# Table of effective hole mass and band gap for a set of crystals of three elements

For 15 crystals of three elements, the effective hole mass and band gap have been calculated with TPSS, using VASP 6.6.1. The results are collected in the table below. Prior to these calculations, the crystal structures had been relaxed with PBEsol. The mean atomic mass is included for reference. It is obtained from the formula and does not depend on the calculations.

```
crystal   structure  mean atomic mass (u)  hole mass (mₑ)  band gap (eV)
YPO4         P6_222                 30.65           3.094          5.923
LuPO4        P6_222                 44.99           4.023          5.601
LaP3O8           Cm                 29.99           1.784          4.420
Cs4ZnCl6      Im-3m                 73.61           2.801          4.339
Al3InO6          R3                 29.18           2.041          3.804
La2SeO2       P-3m1                 77.76           0.957          2.552
Si2SnN4      P2_1/m                 32.99           1.293          2.297
MgSnO2       P2_1/m                 43.75           1.173          1.848
PbTiO3         P4mm                 60.61           0.468          1.739
LuNbO4        P-4m2                 55.31           1.333          1.532
Al2In3P5         Cm                 55.33           0.263          1.281
Al4Sb3As         Cm                 68.52           0.213          0.974
CrCuS2         R-3m                 44.92           0.514          0.819
Cd5Te4S         R3m                110.45           0.193          0.557
Ge3SnS4          Cm                 58.10           0.241          0.323
```

Of the crystals in the table, LuPO4 has the largest effective hole mass, at 4.023 mₑ, and Cd5Te4S the smallest, at 0.193 mₑ. In general, the larger the band gap, the larger the effective hole mass, with some exceptions. This does not hold for La2SeO2 and LuNbO4. The band gap is 2.552 eV for La2SeO2 and 1.532 eV for LuNbO4, while the effective hole mass is 0.957 mₑ and 1.333 mₑ, so the effective hole mass of La2SeO2 is smaller. Averaged over the 3 crystals that contain sulfur, the effective hole mass is 0.316 mₑ. For the remaining crystals the mean is 1.620 mₑ.